**Crystals of space group P-3m1: Grüneisen parameter and Young's modulus**

The table lists 11 crystals of space group P-3m1 with their Grüneisen parameter and Young's modulus. Every value comes from my PET-OMAD-S calculations in UPET.

| crystal | Grüneisen parameter at 300 K | Young's modulus (GPa) |
|---|---|---|
| Hf2TaC3 | 1.696 | 424.3 |
| ZrTi2Os3 | 1.748 | 269.3 |
| Ga3Pt2 | 2.079 | 120.4 |
| CaBe2As2 | 1.232 | 116.7 |
| SrZn2P2 | 1.236 | 110.3 |
| La2SeO2 | 1.436 | 96.6 |
| MgPb2S3 | 2.195 | 94.4 |
| Y3MgTl2 | 1.655 | 67.2 |
| LiMg2Ag3 | 1.994 | 51.7 |
| Pb3Te2S | 2.694 | 50.4 |
| BaCd2Sb2 | 0.831 | 35.0 |

The spread in Young's modulus is set by Hf2TaC3, at 424.3 GPa, and BaCd2Sb2, at 35.0 GPa. There is no pattern I can make out linking Young's modulus to Grüneisen parameter for these crystals.